The elastic constant C44, transverse speed of sound, maximum zone-centre phonon frequency without LO shift and elastic constant C12 shown in the table for 8 crystals that contain silicon are not measured but computed, using optB88-vdW as implemented in VASP.

\begin{tabular}{lrrrrr}
\hline
crystal & structure & C44 (GPa) & transverse speed of sound (km/s) & max. phonon at Γ, no LO shift (cm⁻¹) & C12 (GPa) \\
\hline
TaNiSi & half-Heusler & 70.33 & 2.63 & 293.07 & 143.11 \\
TiPtSi & half-Heusler & 86.37 & 2.74 & 280.67 & 135.38 \\
NbNiSi & half-Heusler & 71.01 & 3.20 & 290.55 & 134.41 \\
HfPtSi & half-Heusler & 77.60 & 2.31 & 251.24 & 131.42 \\
ZrPtSi & half-Heusler & 70.63 & 2.58 & 253.16 & 123.05 \\
SiC & wurtzite & 154.17 & 7.71 & 815.67 & 97.77 \\
SiGe & wurtzite & 44.39 & 3.82 & 395.99 & 39.12 \\
SiSn & wurtzite & 28.98 & 2.88 & 334.91 & 33.37 \\
\hline
\end{tabular}

A general trend links the two properties, in that a higher transverse speed of sound usually comes with a higher maximum zone-centre phonon frequency without LO shift. TiPtSi and TaNiSi run against this tendency. TiPtSi has the higher transverse speed of sound (2.74 km/s against 2.63 km/s), while its maximum zone-centre phonon frequency without LO shift of 280.67 cm⁻¹ is lower than the 293.07 cm⁻¹ of TaNiSi. The transverse speed of sound ranges from 2.31 km/s for HfPtSi up to 7.71 km/s for SiC, so these two crystals mark the lowest and the highest transverse speed of sound in the table. A clear group trend appears in TiPtSi 2.74 km/s, ZrPtSi 2.58 km/s, HfPtSi 2.31 km/s: as one element is exchanged for its heavier neighbour in the same group, the transverse speed of sound drops at every step.